### Computed distance to the site's neighbours and gap between filled and empty levels for point defects in crystals that contain oxygen

The table gives the distance to the site's neighbours and gap between filled and empty levels of 13 point defects in crystals that contain oxygen, all of which I computed at the r2SCAN level using the unnamed plane-wave code.

| crystal | crystal structure | defect | mean distance to neighbours (Å) | gap between filled and empty levels (eV) |
|---|---|---|---|---|
| YGaO3 | P6_3cm | Al-doped, cell of 30 atoms | 1.902 | 3.761 |
| Sr2ScBiO6 | R-3 | Ba-doped, cell of 40 atoms | 2.642 | 2.640 |
| SnO2 | Pbcn | 12.5% Mn | 1.935 | 2.217 |
| HfO2 | P4_2/nmc | 25% Fe | 1.804 | 0.713 |
| PbTiO3 | P4mm | Re-doped, cell of 40 atoms | 2.454 | 0.494 |
| ScAlO3 | R3c | 12.5% Pb | 2.267 | 0.488 |
| Ni2SiO4 | spinel | Fe-doped, cell of 28 atoms | 2.099 | 0.452 |
| Y2Si2O7 | C2/m | Hf-doped, cell of 33 atoms | 2.177 | 0.404 |
| Mg2Zn3CdO6 | P3m1 | 16.7% Ga | 2.057 | 0.000 |
| GeNi2O4 | spinel | Al-doped, cell of 28 atoms | 1.933 | 0.000 |
| La2Zn2SbAsO2 | P4mm | 25% Ga | 2.827 | 0.000 |
| LuScAl2O6 | P-3m1 | Cl-doped, cell of 30 atoms | 2.188 | 0.000 |
| Li2TaNbO6 | R3 | W-doped, cell of 40 atoms | 1.946 | 0.000 |

Al-doped YGaO3 and SnO2 with 12.5% Mn have nearly the same distance to the site's neighbours (1.902 Å and 1.935 Å) but clearly different gaps between filled and empty levels (3.761 eV and 2.217 eV). In these data, knowing the distance to the site's neighbours of a crystal says little about its gap between filled and empty levels.